This table covers 13 crystals of space group I4/mmm. For each one it gives the volume per atom, Grüneisen parameter and linear thermal expansion coefficient at 300 K. We calculated these with PET-OMAD-S, using UPET.

```
crystal   volume per atom (Å³)  Grüneisen parameter at 300 K  linear thermal expansion at 300 K (×10⁻⁶/K)
V2Sn                     15.38                          1.73                                         9.59
HfTa2C3                  11.31                          1.78                                         5.73
NbNi3                    11.91                          2.08                                        10.58
SrAu2Si2                 19.37                          2.28                                        16.52
CaCo2Ge2                 15.60                          1.47                                        11.41
LaC2                     16.57                          2.50                                        16.79
YNi2B2C                  10.56                          1.23                                         6.37
Rb2HgO2                  23.94                          1.41                                        28.69
K2HgO2                   20.97                          1.45                                        29.90
Al3Ag                    16.39                          2.78                                        26.16
ScAg2                    17.99                          1.79                                        13.48
Cs2HgO2                  27.42                          1.36                                        28.20
Hf2Cu                    18.16                          1.64                                        10.74
```

There is no clear trend between Grüneisen parameter and volume per atom in this set of crystals.